Here are the calculated lattice parameter a, formation energy and density of 7 crystals of space group Pnma that contain palladium. Method: PET-MAD-S 1.6, run in UPET 0.3.1.

```
crystal  a (Å)  formation energy (eV/atom)  density (g/cm³)
Pd3B      5.49                     −0.2676            10.72
PdSi      5.62                     −0.5063             7.58
PdGe      5.77                     −0.4151             9.17
Pd3P      6.05                     −0.5196             9.94
PdSn      6.20                     −0.4996             9.55
HfPdSi    6.58                     −0.9792            10.81
ThPd      7.44                     −0.8481            11.64
```

The lattice parameter a and the formation energy mostly run against each other: a larger lattice parameter a usually means a lower formation energy. Compare PdGe and PdSi. PdGe has a larger lattice parameter a (5.77 Å, against 5.62 Å for PdSi), but a higher formation energy (−0.4151 eV/atom, against −0.5063 eV/atom).